## Calculated distance to the site's neighbours and density of states near the Fermi level of point defects in crystals that contain silicon

The values below are calculated with PBEsol in the unnamed code and cover the distance to the site's neighbours and density of states near the Fermi level of 12 point defects in crystals that contain silicon.

```
crystal,crystal structure,defect,mean distance to neighbours (Å),DOS within 0.4 eV of the Fermi level (states/eV per atom)
Pd2Pt2Si3Ge,Pm,"8.33% Bi, −1.6% biaxial strain in the (001) plane",2.8298,0.319
Nb5Si3,P6_3/mcm,"Ge-doped, cell of 32 atoms",2.8003,0.663
TiWSiGe,Pmm2,"Mo-doped, cell of 32 atoms",2.7746,0.469
W3MoSi4Ge4,I4mm,25% In,2.7660,0.269
SiGe4Sn5,R3m,"In-doped, cell of 30 atoms",2.7481,0.116
WSiGe,Amm2,12.5% Sn,2.7355,0.216
LaPt2Si2,Cmme,"In-doped, cell of 30 atoms",2.7073,0.480
W2MoSi6,C2/m,"As-doped, cell of 45 atoms",2.6417,0.144
Pt2Si,P-62m,11.1% Ge,2.5566,0.194
ThOs2Si2,I4/mmm,"Au-doped, cell of 25 atoms",2.5215,0.449
Co3Si,P6_3/mmc,"Ge-doped, cell of 24 atoms",2.4555,1.373
TiMo2SiC4,P3m1,8.33% Ta,2.0477,0.483
```

We find no clear connection between the density of states near the Fermi level and the distance to the site's neighbours of these crystals. The density of states near the Fermi level ranges from 0.116 states/eV per atom for In-doped SiGe4Sn5 to 1.373 states/eV per atom for Ge-doped Co3Si.